The following electron affinity, band gap and ionisation energy of 10 films with (001) faces that contain oxygen come from calculations I ran in VASP with r2SCAN. All structures used here had first been relaxed with PBEsol.

\begin{tabular}{lrrrrr}
\hline
crystal & crystal structure & film & electron affinity (eV) & band gap (eV) & ionisation energy (eV) \\
\hline
CaO(001) & rock salt & 7.2 Å & 0.886 & 3.342 & 4.23 \\
Mg3Zn2O5(001) & Immm & 15.0 Å & 2.588 & 1.838 & 4.43 \\
MnWO4(001) & P2/c & 10.0 Å & 4.148 & 1.500 & 5.65 \\
MgHfTiO5(001) & C2/m & 10.1 Å & 3.721 & 2.191 & 5.91 \\
HfTiO4(001) & P2/c & 10.1 Å & 3.634 & 2.627 & 6.26 \\
ZrGeSO3(001) & – & 10 Å, S at the surface & 4.779 & 1.503 & 6.28 \\
MgGeO3(001) & C2/c & 10.2 Å & 3.413 & 3.249 & 6.66 \\
CrO2(001) & P4\_2/mnm & 5.8 Å & 5.710 & 1.027 & 6.74 \\
MgTa2O6(001) & P4\_2/mnm & 18.4 Å & 4.617 & 3.163 & 7.78 \\
TiO2(001) & P2\_1/c & 12.3 Å & 4.911 & 3.058 & 7.97 \\
\hline
\end{tabular}

The ionisation energy is highest for TiO2(001) and lowest for CaO(001). Where the electron affinity is larger, the ionisation energy tends to be higher too. The tendency does not hold for MnWO4(001) and MgGeO3(001). Although MnWO4(001) has the larger electron affinity, 4.148 eV compared with 3.413 eV, its ionisation energy of 5.65 eV is lower than the 6.66 eV of MgGeO3(001).